This entry collects 16 films with (001) faces that contain gold. For each one, the surface energy and mean nearest-neighbour distance were calculated with PBEsol, and the runs were done in VASP 6.6.1.

```
crystal          crystal structure    film  surface energy (J/m²)  mean nearest-neighbour distance (Å)
AuPd2(001)                    Cmcm   5.9 Å                   1.72                                 2.75
TiAu2(001)                  I4/mmm   4.2 Å                   1.72                                 2.79
Al2CuAu(001)                P2_1/m  12.6 Å                   1.60                                 2.49
AlAu2(001)                  I4/mmm   8.8 Å                   1.43                                 2.71
Ni2AuSn(001)                  Cmcm   4.3 Å                   1.23                                 2.56
Au(001)                        fcc   6.1 Å                   1.20                                 2.86
Ag3Au(001)                    Pmmn  10.0 Å                   1.04                                 2.82
Cu2AuSn(001)                  Cmcm   4.4 Å                   0.97                                 2.64
GaAu(001)                     Pnma   6.3 Å                   0.96                                 2.57
CuAuSn2(001)                  Pnnm   8.6 Å                   0.88                                 2.66
CuAgAu2Sn2(001)               Immm  13.5 Å                   0.77                                 2.76
CuAuSn(001)                 I4/mmm   6.4 Å                   0.76                                 2.71
InAu3(001)                    Pmmn  10.3 Å                   0.74                                 2.84
AuSn4(001)                    Ccce  13.0 Å                   0.62                                 2.78
Sr2AuC(001)                   Cmcm   7.5 Å                   0.59                                 2.67
AuPdSn6Bi2(001)                 P2  11.7 Å                   0.43                                 2.80
```

There is no clear trend linking the mean nearest-neighbour distance to the surface energy in this set. The mean nearest-neighbour distance spans a range from 2.49 Å for Al2CuAu(001) up to 2.86 Å for Au(001), which mark the smallest and largest values in the set.